**Crystals that contain phosphorus compared by mean nearest-neighbour distance, effective electron mass and minimum direct gap**

We start from 8 crystals that contain phosphorus. For each of them the table gives the mean nearest-neighbour distance, effective electron mass and minimum direct gap, calculated at the PBE level with Quantum ESPRESSO.

<table>
<tr><th>crystal</th><th>mean nearest-neighbour distance (Å)</th><th>electron mass (mₑ)</th><th>minimum direct gap (eV)</th></tr>
<tr><td>KPb2PCl2 (P-6m2)</td><td>3.05</td><td>0.590</td><td>0.5</td></tr>
<tr><td>KSrIn3P4 (P-43m)</td><td>2.79</td><td>0.070</td><td>0.3</td></tr>
<tr><td>InP (wurtzite)</td><td>2.58</td><td>0.043</td><td>0.5</td></tr>
<tr><td>Al5As4P (R3m)</td><td>2.45</td><td>0.332</td><td>1.9</td></tr>
<tr><td>NaPS3 (C2/m)</td><td>2.21</td><td>1.694</td><td>2.1</td></tr>
<tr><td>LiPS3 (C2/m)</td><td>2.15</td><td>1.635</td><td>2.1</td></tr>
<tr><td>InPS4 (I-4)</td><td>2.14</td><td>0.419</td><td>2.4</td></tr>
<tr><td>Sr2SbPO6 (Fm-3m)</td><td>2.01</td><td>0.393</td><td>3.0</td></tr>
</table>

Of the crystals in the table, KPb2PCl2 has the largest mean nearest-neighbour distance, 3.05 Å, and Sr2SbPO6 has the smallest, 2.01 Å. In most cases, the crystal with the larger mean nearest-neighbour distance has the smaller minimum direct gap. Compare KPb2PCl2 with KSrIn3P4. Although KPb2PCl2 has the larger mean nearest-neighbour distance of the two (3.05 Å against 2.79 Å), its minimum direct gap of 0.5 eV is larger than the 0.3 eV of KSrIn3P4.